Values of electron affinity and band gap for sheets that contain sulfur

For each of 11 sheets that contain sulfur, the table gives the electron affinity and band gap as calculated with vdW-DF-cx in SIESTA 5.4.2.

```
crystal                     form  electron affinity (eV)  band gap (eV)
HfSnS4              single layer                   6.329            0.1
ZrTi2S6             single layer                   5.752            0.3
HfTiS4              single layer                   5.618            0.6
ZrSn2S6             single layer                   5.836            0.8
Sc2Ge2S5                2 layers                   4.922            1.0
HfS2                    2 layers                   5.312            1.1
ZrHf2S6             single layer                   5.351            1.1
Ge2SeS                  2 layers                   3.664            1.1
PtSnS4                  2 layers                   4.967            1.2
MoS2      turned 180°, S over Mo                   4.232            1.2
WMoS4                   2 layers                   4.092            1.3
```

Crystals with a larger electron affinity tend to have a smaller band gap. An exception is PtSnS4: its electron affinity is larger than that of Ge2SeS (4.967 eV against 3.664 eV), yet its band gap is larger (1.2 eV against 1.1 eV). Extremes of band gap: maximum 1.3 eV (WMoS4), minimum 0.1 eV (HfSnS4). Although ZrTi2S6 and ZrSn2S6 nearly agree in electron affinity, at 5.752 eV and 5.836 eV, their values of band gap are distinct: 0.3 eV and 0.8 eV.